**Band gaps for crystals that contain magnesium**

Calculated band gaps of 9 crystals that contain magnesium are given below. Method: G0W0@PBE. Program: VASP 6.6.1. Structures: relaxed with LDA prior to these calculations. Mean atomic mass is fixed by the formula and is not a calculated quantity.

\begin{tabular}{lrrr}
\hline
crystal & structure & band gap (eV) & mean atomic mass (u) \\
\hline
MgSnO3 & R-3 & 4.822 & 38.20 \\
MgHgSe2 & R3m & 0.924 & 95.71 \\
MgSiO3 & R-3 & 9.154 & 20.08 \\
Mg2TiGeO6 & R3 & 5.643 & 26.51 \\
MgZnGe2O6 & R3 & 5.403 & 33.09 \\
MgZnSn2O6 & R3 & 3.884 & 42.31 \\
MgO & Pm-3n & 5.326 & 20.15 \\
Mg3ZnO4 & R-3m & 5.840 & 25.29 \\
MgZnSi2O6 & R3 & 7.454 & 24.18 \\
\hline
\end{tabular}

Mean atomic mass and band gap tend to move in opposite directions: where mean atomic mass is higher, band gap is mostly smaller. The tendency does not hold for Mg2TiGeO6 and MgO. Although the mean atomic mass of Mg2TiGeO6 (26.51 u) is higher than that of MgO (20.15 u), its band gap (5.643 eV) is larger than that of MgO (5.326 eV). The largest band gap belongs to MgSiO3, at 9.154 eV. The smallest belongs to MgHgSe2, at 0.924 eV.